# Calculated minimum direct gap, electron affinity and ionisation energy of films with (100) faces that contain oxygen

The table below lists the minimum direct gap, electron affinity and ionisation energy of 15 films with (100) faces that contain oxygen, which I calculated with HSE06@PBE in GPAW. Before these calculations, I relaxed all structures with PBE.

```
crystal	crystal structure	film	minimum direct gap (eV)	electron affinity (eV)	ionisation energy (eV)
CsClO3(100)	Pmn2_1	9.8 Å	6.71	0.8	7.33
CdSO4(100)	Pmn2_1	13.2 Å	4.92	4.4	8.98
ZnSnO3(100)	C2/m	19.0 Å	2.26	5.4	7.60
Sr2ZrSnO6(100)	I4/m	5.8 Å	4.66	2.1	6.62
Nb2O5(100)	C2/m	19.4 Å	3.96	3.7	7.06
ZrHfO4(100)	Pmmn	7.2 Å	5.53	1.7	7.17
SnO2(100)	I4/m	16.2 Å	2.36	6.4	8.41
Mg3Zn2Sn3O8(100)	–	8 Å, Sn at the surface	2.89	2.9	4.95
InHO2(100)	Pmn2_1	16.7 Å	3.13	4.7	7.75
SnSiO4(100)	P-42_1m	4.5 Å	4.31	5.0	9.30
MgSiO3(100)	C2/m	5.2 Å	4.60	3.2	7.75
TaSi2BiO8(100)	I-4m2	3.4 Å	3.36	4.1	7.45
HfSnO4(100)	P-42_1m	4.8 Å	3.89	5.2	9.04
LaNbSi2O8(100)	I-4m2	6.9 Å	4.53	3.9	8.32
SiO2(100)	P4_12_12	5.1 Å	7.58	2.4	9.89
```

Looking at the electron affinities and minimum direct gaps together, a larger electron affinity is mostly accompanied by a smaller minimum direct gap. For CdSO4(100) and Mg3Zn2Sn3O8(100), the trend is reversed: CdSO4(100) has the larger electron affinity of the two (4.4 eV and 2.9 eV), but the minimum direct gap of CdSO4(100) (4.92 eV) is larger than that of Mg3Zn2Sn3O8(100) (2.89 eV). The electron affinity ranges from 0.8 eV for CsClO3(100) to 6.4 eV for SnO2(100).